### Effective hole mass and effective electron mass for a set of crystals of space group R-3m

The table lists the effective hole mass and effective electron mass of 11 crystals of space group R-3m, calculated with PBEsol in SIESTA 5.4.2. Input structures were relaxed with r2SCAN in a separate step.

```
crystal    hole mass (mₑ)  electron mass (mₑ)
K4CdAs2              1.90               0.226
Mg3Zn2O5             1.10               0.290
Y4InN5               0.45               0.304
TaAgN2               0.32               0.331
HfSnO4               1.08               0.348
Sc4InN5              0.39               0.361
Ba2HgB2O6            1.39               0.406
Mg6ZnO7              1.58               0.408
LiTaN2               0.35               0.664
HfSiO4               0.90               0.837
ZrHfO4               0.70               0.847
```

No correlation between effective hole mass and effective electron mass can be identified from these values. The 4 crystals that contain nitrogen have a mean effective hole mass of 0.38 mₑ, against 1.24 mₑ for the remainder. Among the listed crystals, effective hole mass is largest for K4CdAs2 (1.90 mₑ) and smallest for TaAgN2 (0.32 mₑ).